Volume per atom and density of states near the Fermi level of crystals that contain nitrogen

Each row is one of 14 crystals that contain nitrogen. The columns give the volume per atom and density of states near the Fermi level. These are calculated values (MS-PBEl, VASP).

\begin{tabular}{lrr}
\hline
crystal & volume per atom (Å³) & DOS within 0.2 eV of the Fermi level (states/eV per atom) \\
\hline
Ta2VN3 (R32) & 10.118 & 0.047 \\
Ta2WCN2 (Pm) & 11.323 & 0.142 \\
Ta2NbCN2 (Pm) & 11.665 & 0.219 \\
HfN (NiAs type) & 11.515 & 0.253 \\
ZrHfN2 (P-6m2) & 11.803 & 0.261 \\
Ta2VCN2 (Pm) & 10.911 & 0.273 \\
Hf3N2 (R-3m) & 13.755 & 0.286 \\
ZrTiCN (R3m) & 11.271 & 0.290 \\
Nb6CN2 (P-31m) & 13.587 & 0.354 \\
ZrNbN2 (P-6m2) & 11.295 & 0.370 \\
Ti3N2 (R-3m) & 11.260 & 0.381 \\
HfTiMo2N2 (Pm) & 12.724 & 0.430 \\
W3N2 (R-3m) & 11.342 & 0.477 \\
Ta2RuCN2 (Pm) & 11.439 & 0.480 \\
\hline
\end{tabular}

- The volume per atom does not tell you much about the density of states near the Fermi level here. We see no clear trend.
- The mean density of states near the Fermi level is 0.232 states/eV per atom for the 5 crystals that contain tantalum. It is 0.345 states/eV per atom for the remaining crystals.
- For Ta2WCN2 and ZrNbN2, the volume per atom is close: 11.323 Å³ versus 11.295 Å³. The density of states near the Fermi level is not close: 0.142 states/eV per atom versus 0.370 states/eV per atom.
- Of all crystals in the table, Ta2RuCN2 has the highest density of states near the Fermi level (0.480 states/eV per atom). Ta2VN3 has the lowest density of states near the Fermi level (0.047 states/eV per atom).

Keep in mind that some of these crystals exist only on paper. Calculations like these cannot tell whether all of them can be made.